## Table of formation energy and effective hole mass for crystals of space group P-6m2

All values in the table were calculated with PBEsol using VASP 6.6.1. They cover the formation energy and effective hole mass of 20 crystals of space group P-6m2.

| crystal | formation energy (eV/atom) | hole mass (mₑ) |
|---|---|---|
| K2Be2AsP | −0.394 | 0.355 |
| RbNaLi2Se4 | −0.720 | 0.830 |
| La2BeAs2Te | −0.828 | 0.446 |
| GaTlBi2O6 | −1.234 | 1.432 |
| CaLa3As3S | −1.312 | 0.323 |
| SrLa3As3S | −1.361 | 0.329 |
| BaLa3As3S | −1.373 | 0.352 |
| LiScSe2 | −1.411 | 0.578 |
| Y5GaN6 | −1.441 | 0.307 |
| KSr2AsBr2 | −1.617 | 0.979 |
| Sc5Al3N8 | −1.632 | 0.383 |
| LaMg2Te3F | −1.665 | 0.423 |
| AlGaAg2O4 | −1.687 | 1.172 |
| Ca3Te2Se | −1.694 | 0.427 |
| CsSr2AsCl2 | −1.701 | 0.672 |
| Sc7GaN8 | −1.727 | 0.309 |
| Sc3AlN4 | −1.734 | 0.369 |
| Mg2ScSe3F | −1.803 | 0.497 |
| Sc2AlBiO6 | −2.625 | 0.922 |
| SrCaO2 | −2.822 | 0.774 |

No systematic dependence of the effective hole mass on the formation energy is apparent. Replacing one element by the next one down its group raises the effective hole mass each time: CaLa3As3S 0.323 mₑ, SrLa3As3S 0.329 mₑ, BaLa3As3S 0.352 mₑ.